Calculated maximum atomic spin moment, gap between filled and empty levels and distance to the site's neighbours of nitrogen-doped crystals

The table that follows reports the maximum atomic spin moment, gap between filled and empty levels and distance to the site's neighbours of 12 nitrogen-doped crystals, each calculated with PBE in the unnamed code.

| crystal | crystal structure | defect | max. spin moment of an atom (μB) | gap between filled and empty levels (eV) | mean distance to neighbours (Å) |
|---|---|---|---|---|---|
| ScInSiGeO7 | P1 | N-doped, cell of 33 atoms | 0.6 | 1.19 | 1.8247 |
| LaYGeO5 | Pc | N-doped, cell of 32 atoms | 0.5 | 1.09 | 1.8086 |
| YTaO4 | P2/c | N-doped, cell of 24 atoms | 0.5 | 0.77 | 2.0034 |
| Li2GeO3 | Cmc2_1 | N-doped, cell of 36 atoms | 0.6 | 0.67 | 1.9897 |
| MnAlO3 | P-1 | N-doped, cell of 30 atoms | 3.1 | 0.66 | 1.9069 |
| TiO2 | P4_2/mnm | N-doped, cell of 24 atoms | 0.5 | 0.55 | 2.0112 |
| Mg3ZnO4 | R-3m | N-doped, cell of 72 atoms | 0.6 | 0.34 | 2.1551 |
| CsFeS2 | Immm | N-doped, cell of 32 atoms | 2.7 | 0.14 | 1.7312 |
| Mg3Zn2O5 | R-3m | N-doped, cell of 40 atoms | 0.4 | 0.00 | 2.1414 |
| La2Lu2Y2O9 | P3m1 | N-doped, cell of 45 atoms | 0.5 | 0.00 | 2.2978 |
| MgO | I4/mmm | N-doped, +0.8% biaxial strain in the (001) plane, cell of 54 atoms | 0.5 | 0.00 | 2.1523 |
| InGaZnO4 | R3m | N-doped, cell of 28 atoms | 0.4 | 0.00 | 2.1572 |

The values of the distance to the site's neighbours span from 1.7312 Å, found for N-doped CsFeS2, to 2.2978 Å, found for N-doped La2Lu2Y2O9. There is a broad tendency for the distance to the site's neighbours to be smaller in crystals whose gap between filled and empty levels is larger. Compare N-doped YTaO4 with N-doped CsFeS2. The gap between filled and empty levels is larger for N-doped YTaO4 (0.77 eV against 0.14 eV), but the distance to the site's neighbours of N-doped YTaO4 is larger (2.0034 Å against 1.7312 Å). For the 3 crystals that contain germanium, the mean distance to the site's neighbours comes to 1.8743 Å, against 2.0618 Å for all others.